We calculate the Poisson's ratio, longitudinal speed of sound and bulk modulus of 11 crystals that contain nitrogen with PET-OMat-S, using UPET 0.3.1, and collect the results in the table below. The mean atomic mass needs no calculation, since the formula fixes it.

```
crystal	structure	Poisson's ratio	longitudinal speed of sound (km/s)	mean atomic mass (u)	bulk modulus (GPa)
VMoN2	P312	0.225	9.059	43.73	333
NbMo2CN2	P3m1	0.259	8.287	54.14	330
TiWCN	P2/m	0.285	6.724	64.43	289
Hf5NbN6	C2/m	0.290	5.798	89.12	260
ZrNbN2	P-3m1	0.287	7.451	53.04	247
TaMoN2	P3m1	0.413	5.492	76.23	244
Zr3HfN4	P4/mmm	0.271	6.863	63.52	240
ZrHf3Al4N8	P-3m1	0.222	7.297	52.92	234
ZrSi4GeN8	I-4	0.331	8.603	27.73	205
ZrHfTi2N2	Cmmm	0.296	6.267	65.58	186
MgZnSiGeN4	P1	0.250	8.119	30.80	166
```

As a rule, where the mean atomic mass is higher, the longitudinal speed of sound is lower. One departure is seen for NbMo2CN2, whose mean atomic mass of 54.14 u is higher than the 52.92 u of ZrHf3Al4N8, while its longitudinal speed of sound of 8.287 km/s is higher than the 7.297 km/s of ZrHf3Al4N8. At the top of the range for longitudinal speed of sound stands VMoN2 with 9.059 km/s. At the bottom stands TaMoN2 with 5.492 km/s.